# Density of states near the Fermi level, formation energy and Fermi velocity across crystals that contain rhodium

The density of states near the Fermi level, formation energy and Fermi velocity in this table come from LDA calculations in VASP and cover 12 crystals that contain rhodium.

```
crystal,structure,DOS within 0.2 eV of the Fermi level (states/eV per atom),formation energy (eV/atom),mean Fermi velocity (×10⁵ m/s)
Al2RhIr,P4/mmm,0.3,-1.044,4.574
Al2CuRh,P4/mmm,0.3,-0.670,7.295
Al2RhIr,Heusler,0.3,-1.045,4.517
Al2PtRh,P4/mmm,0.4,-1.028,5.988
RhW,P4/mmm,0.5,-0.190,7.823
TaCo2Rh,P4/mmm,0.8,-0.409,3.195
Ag2RhIr,P3m1,0.9,0.154,4.001
TiFeRhRe,P4mm,1.0,-0.111,2.271
TaRhW2,P4/mmm,1.0,0.027,4.313
RhIr,R-3m,1.1,-0.022,6.271
CoCuRhIr,P3m1,1.1,0.084,3.005
CoRh,Cmmm,2.0,0.313,2.766
```

Sorting by formation energy puts the crystals roughly, but not exactly, in order of rising density of states near the Fermi level. One case against the trend: for Ag2RhIr the formation energy is 0.154 eV/atom and the density of states near the Fermi level is 0.9 states/eV per atom, for RhIr the formation energy is -0.022 eV/atom and the density of states near the Fermi level is 1.1 states/eV per atom. The higher formation energy here comes with the lower density of states near the Fermi level.